Here are 9 point defects in crystals that contain silicon. The substitution energy and distance to the site's neighbours in each row come from PET-MAD-S 1.6 calculations run in UPET.

| crystal | crystal structure | defect | substitution energy (eV) | mean distance to neighbours (Å) |
|---|---|---|---|---|
| SiGe | Pm | Bi-doped, cell of 24 atoms | 1.515 | 2.6345 |
| CoSi2 | fluorite | As-doped, cell of 24 atoms | 0.541 | 2.3140 |
| TiSi2 | P6_222 | Zr-doped, cell of 27 atoms | 0.326 | 2.7500 |
| Mo3Si | Fm-3m | Ga-doped, cell of 32 atoms | 0.360 | 2.6921 |
| BaSi2 | CdI2 type | La-doped, cell of 27 atoms | -0.190 | 3.2334 |
| Si7Ge | Pm | B-doped, cell of 32 atoms | 0.600 | 2.0926 |
| AlCo2Si2 | P-3m1 | Ga-doped, cell of 45 atoms | 0.533 | 2.5782 |
| Li2CdSiGe2 | R3m | Pb-doped, cell of 24 atoms | 2.205 | 3.0976 |
| SrSi2 | P4_332 | Ge-doped, cell of 24 atoms | -0.091 | 2.4550 |

Sorting by distance to the site's neighbours does not bring the substitution energy into any clear order.